Crystals that contain selenium: Poisson's ratio and shear modulus

The table below holds calculated values of Poisson's ratio and shear modulus for 13 crystals that contain selenium. All of them come from MACE-MPA-0+D3(BJ) runs in MACE.

| crystal | Poisson's ratio | shear modulus (GPa) |
|---|---|---|
| W2MoSe2S4 (Cm) | 0.2279 | 48.1 |
| W3MoSe2S6 (Cm) | 0.2270 | 43.9 |
| W3Se5S (Cm) | 0.2328 | 43.6 |
| WMoTeSe3 (C2/m) | 0.2656 | 35.0 |
| Hf4SeS7 (P3m1) | 0.2513 | 25.7 |
| Hf2SeS3 (Cm) | 0.2417 | 25.7 |
| Ba4TeSe3 (Pm-3m) | 0.2547 | 23.5 |
| In8SeS7 (R3m) | 0.2510 | 22.2 |
| AlGaIn2Se2S2 (Pm) | 0.2431 | 19.0 |
| Y2Bi2Te3Se3 (Cm) | 0.2772 | 18.8 |
| ZrSn2Se3S3 (Cm) | 0.2464 | 18.2 |
| Zn3Cd5Se8 (Cm) | 0.3629 | 15.2 |
| GaIn3Te2SeS (Cm) | 0.2741 | 13.9 |

The Poisson's ratio and the shear modulus largely move in opposite directions. WMoTeSe3 breaks the pattern relative to AlGaIn2Se2S2. Its Poisson's ratio is higher (0.2656 against 0.2431), and still its shear modulus is higher (35.0 GPa against 19.0 GPa). Zn3Cd5Se8 has the highest Poisson's ratio in the table, 0.3629, and W3MoSe2S6 the lowest, 0.2270.